## Table of mean nearest-neighbour distance and surface energy for films with (001) faces

Below are the mean nearest-neighbour distance and surface energy of 8 films with (001) faces. All values were calculated with PBE using the unnamed plane-wave code.

```
crystal       crystal structure    film  mean nearest-neighbour distance (Å)  surface energy (J/m²)
YbS(001)              rock salt  17.0 Å                               2.7608                  0.540
MnTe2(001)                Fd-3m  10.9 Å                               2.6522                  0.309
WMo(001)                   Imma   4.5 Å                               2.5813                  2.874
Fe(001)                     bcc   5.7 Å                               2.4392                  2.591
MnFeGe2(001)               P2_1   9.4 Å                               2.4143                  1.431
GaMo4S8(001)              F-43m  14.7 Å                               2.3291                  0.369
CoMo2S4(001)               C2/m  16.1 Å                               2.2822                  1.905
TiO2(001)              I4_1/amd   9.7 Å                               1.9441                  1.037
```

No clear relation between mean nearest-neighbour distance and surface energy can be seen in this table. With 2.874 J/m², WMo(001) has the highest surface energy listed, while MnTe2(001) has the lowest at 0.309 J/m².